## Calculated volume per atom, transverse speed of sound and longitudinal speed of sound for crystals of two elements

Here you will find 19 crystals of two elements together with their volume per atom, transverse speed of sound and longitudinal speed of sound. Every value comes from a PBEsol calculation run in GPAW.

| crystal | structure | volume per atom (Å³) | transverse speed of sound (km/s) | longitudinal speed of sound (km/s) |
|---|---|---|---|---|
| TiP | rock salt | 15.051 | 4.5 | 7.83 |
| AgCl | zinc blende | 25.520 | 0.7 | 3.03 |
| SnO | rock salt | 15.906 | 1.8 | 4.39 |
| AuSn | NiAs type | 22.581 | 1.4 | 3.24 |
| NiSb | NiAs type | 16.770 | 2.5 | 4.80 |
| SnTe | rock salt | 30.919 | 2.2 | 3.68 |
| Fe3Ge | Cu3Au type | 11.635 | 3.0 | 6.03 |
| GeSn | P-3m1 | 28.589 | 2.0 | 3.77 |
| PtBi | CsCl type | 20.819 | 1.2 | 3.15 |
| GeSn | NiAs type | 23.452 | 1.5 | 3.30 |
| SnP | P-3m1 | 24.652 | 1.9 | 3.82 |
| CaAl2 | cubic Laves | 20.939 | 4.3 | 6.93 |
| ZrP | rock salt | 17.916 | 3.9 | 6.79 |
| HgS | zinc blende | 25.593 | 1.4 | 3.26 |
| KF | rock salt | 18.606 | 2.7 | 4.74 |
| Ni3Si | Cu3Au type | 10.409 | 3.8 | 7.00 |
| NiIr | P4/mmm | 12.285 | 2.9 | 5.46 |
| AlSb | NiAs type | 22.972 | 2.0 | 4.22 |
| YSe | zinc blende | 31.332 | 1.2 | 3.82 |

Crystals with a higher transverse speed of sound tend to have a higher longitudinal speed of sound as well, though not in every case. One exception is SnTe. Its transverse speed of sound is higher than that of SnO (2.2 km/s against 1.8 km/s), yet its longitudinal speed of sound is lower (3.68 km/s against 4.39 km/s).

GeSn (NiAs type) and YSe form another exception. The transverse speed of sound of GeSn (NiAs type) is 1.5 km/s and that of YSe is 1.2 km/s, so GeSn (NiAs type) has the higher transverse speed of sound of the two. Its longitudinal speed of sound, however, is lower: 3.30 km/s for GeSn (NiAs type) against 3.82 km/s for YSe. If you sort by longitudinal speed of sound, TiP comes out on top with 7.83 km/s, while AgCl sits at the bottom with 3.03 km/s.